**Films with (001) faces compared by ionisation energy, band gap and electron affinity**

The table below lists the ionisation energy, band gap and electron affinity of 16 films with (001) faces. I calculated all values with PBE0@PBE in GPAW 26.7.0. The atomic positions and cells had been relaxed with PBE before I ran these calculations.

```
crystal       crystal structure              film  ionisation energy (eV)  band gap (eV)  electron affinity (eV)
SiGe(001)                  C2/m  10.2 Å, H-capped                     5.5          2.501                    3.04
CdSe2(001)                 Pa-3            10.1 Å                     5.8          2.038                    3.78
BiS2(001)                  C2/m            22.0 Å                     5.8          2.468                    3.37
TlBr(001)             rock salt            13.5 Å                     6.4          4.178                    2.26
Na3PSe4(001)            P-42_1c            11.2 Å                     6.5          3.206                    3.28
TlCl(001)             rock salt             6.5 Å                     6.7          5.049                    1.67
SnF2(001)              P4_12_12            19.3 Å                     7.0          5.008                    2.00
SnS2(001)                 Fd-3m            10.6 Å                     7.0          2.484                    4.54
Li2CO3(001)                C2/c            11.5 Å                     7.9          7.522                    0.40
KF(001)               rock salt            13.5 Å                     8.2          7.778                    0.40
NbInO4(001)                P2/c             7.8 Å                     8.2          5.029                    3.18
HfSnO4(001)              P2_1/c            10.8 Å                     8.4          4.668                    3.72
YNbO4(001)                 P2/c            10.6 Å                     8.8          6.200                    2.60
SrMoO4(001)              I4_1/a             9.1 Å                     8.8          6.241                    2.56
GeO2(001)                  Pbcn             4.8 Å                     9.5          5.490                    4.01
SiO2(001)              P4_12_12             5.3 Å                     9.8          6.018                    3.76
```

The band gap and the ionisation energy largely move in step: the larger the one, the higher the other, as a rule. The rule does not hold for KF(001) compared with GeO2(001). Its band gap is larger (7.778 eV versus 5.490 eV), but its ionisation energy is lower (8.2 eV versus 9.5 eV). If I separate the 7 crystals that contain oxygen from the others, their mean band gap comes to 5.881 eV, compared with 3.857 eV.